**Computed density of states near the Fermi level, lattice parameter a, density and degree of spin polarisation near the Fermi level for crystals of space group P4/nmm that contain antimony**

The table lists the density of states near the Fermi level, lattice parameter a, density and degree of spin polarisation near the Fermi level of 8 crystals of space group P4/nmm that contain antimony, calculated with PBE in VASP.

```
crystal	DOS within 0.2 eV of the Fermi level (states/eV per atom)	a (Å)	density (g/cm³)	degree of spin polarisation (%)
GdCuSb2	0.371	4.3337	8.3	15.00
Mn2Sb	0.958	3.9040	7.7	43.76
LaCrSbO	0.441	4.2452	6.5	29.28
LaMnSbO	0.640	4.2107	6.5	9.09
CrSbN	0.562	3.3747	6.3	34.12
FeSbAsS	0.633	4.4429	5.8	38.56
CrSbPO	0.470	3.9085	5.7	1.53
NaMnSb	0.625	4.4239	4.5	25.56
```

No crystal in the table exceeds the lattice parameter a of FeSbAsS (4.4429 Å), and none falls below that of CrSbN (3.3747 Å). A comparison of the density and lattice parameter a columns reveals no consistent trend. The 3 crystals that contain chromium have a mean lattice parameter a of 3.8428 Å, compared with 4.2630 Å for the others.